The table below lists the defect formation energy and outward shift of the neighbours of 7 point defects in crystals that contain carbon. All values were calculated with PET-OMat-S in UPET.

| crystal | crystal structure | defect | defect formation energy (eV) | mean outward shift of neighbours (Å) |
|---|---|---|---|---|
| Ti3CN2 | P-3m1 | N vacancy, cell of 23 atoms | 2.75 | 0.064 |
| TaNb3C3 | R3m | C vacancy (site 1 of 3), +1.5% biaxial strain in the (0001) plane, cell of 27 atoms | 1.52 | 0.046 |
| Zr4CN3 | C2/m | Zr vacancy (next to 2 C and 4 N), cell of 31 atoms | 5.87 | 0.106 |
| Ta3CN2 | R32 | C vacancy, cell of 23 atoms | 2.54 | 0.021 |
| HfTiCN | R3m | N-on-C antisite, cell of 28 atoms | −1.66 | 0.016 |
| NbSiC2 | P6_3mc | Si vacancy, cell of 31 atoms | 4.17 | 0.255 |
| Hf3Nb2CN4 | R-3m | N vacancy (next to 3 Hf and 3 Nb), cell of 39 atoms | 2.32 | 0.009 |

The highest defect formation energy in the table belongs to the Zr vacancy in Zr4CN3 (5.87 eV). The lowest defect formation energy belongs to the N-on-C antisite in HfTiCN (−1.66 eV). As a rule, crystals with a higher defect formation energy also have a larger outward shift of the neighbours, though the tendency is not strict. Compare the Zr vacancy in Zr4CN3 with the Si vacancy in NbSiC2: the defect formation energy of the Zr vacancy in Zr4CN3 is higher (5.87 eV against 4.17 eV), while its outward shift of the neighbours is smaller (0.106 Å against 0.255 Å). This runs against the tendency.